**Degree of spin polarisation near the Fermi level, net spin moment per atom and density of states near the Fermi level of crystals that contain manganese**

The table below lists the degree of spin polarisation near the Fermi level, net spin moment per atom and density of states near the Fermi level of 11 crystals that contain manganese, all calculated with LDA in CP2K. For the record, PBEsol was used to relax the crystal structures before these values were calculated.

<table>
<tr><th>crystal</th><th>structure</th><th>degree of spin polarisation (%)</th><th>net moment per atom (μB)</th><th>DOS within 0.2 eV of the Fermi level (states/eV per atom)</th></tr>
<tr><td>Cs2MnAgF6</td><td>Fm-3m</td><td>100.00</td><td>0.400</td><td>0.228</td></tr>
<tr><td>MnFeCo2</td><td>P2/m</td><td>4.07</td><td>2.148</td><td>1.027</td></tr>
<tr><td>Mn2Zn2SbAs</td><td>P4mm</td><td>5.84</td><td>0.044</td><td>0.611</td></tr>
<tr><td>MnSiSb2</td><td>P3m1</td><td>30.41</td><td>0.920</td><td>0.453</td></tr>
<tr><td>La2MnAlO6</td><td>C2/m</td><td>100.00</td><td>0.400</td><td>0.171</td></tr>
<tr><td>La2MnFeO6</td><td>R-3</td><td>100.00</td><td>0.100</td><td>0.304</td></tr>
<tr><td>Mn3Si</td><td>Pm-3n</td><td>42.61</td><td>0.499</td><td>1.353</td></tr>
<tr><td>MnFe3N</td><td>P4/mmm</td><td>35.02</td><td>1.803</td><td>1.002</td></tr>
<tr><td>MnPb</td><td>P2_13</td><td>42.90</td><td>1.693</td><td>0.943</td></tr>
<tr><td>MnFe2Ni3</td><td>P2/m</td><td>2.05</td><td>1.578</td><td>0.959</td></tr>
<tr><td>MnGaFeAs</td><td>P2_1</td><td>57.63</td><td>0.780</td><td>0.666</td></tr>
</table>

A larger net spin moment per atom mostly comes with a higher density of states near the Fermi level in this table, though not in every case. Exceptions exist. Take MnPb: its net spin moment per atom, 1.693 μB, is larger than that of Mn3Si, 0.499 μB. Yet its density of states near the Fermi level, 0.943 states/eV per atom, is lower than that of Mn3Si, 1.353 states/eV per atom. Cs2MnAgF6 also breaks the pattern relative to Mn2Zn2SbAs. With 0.400 μB, its net spin moment per atom is larger than the 0.044 μB of Mn2Zn2SbAs, while its density of states near the Fermi level is lower, at 0.228 states/eV per atom compared with 0.611 states/eV per atom. For net spin moment per atom, the extremes are MnFeCo2 (2.148 μB), with the largest value, and Mn2Zn2SbAs (0.044 μB), with the smallest value.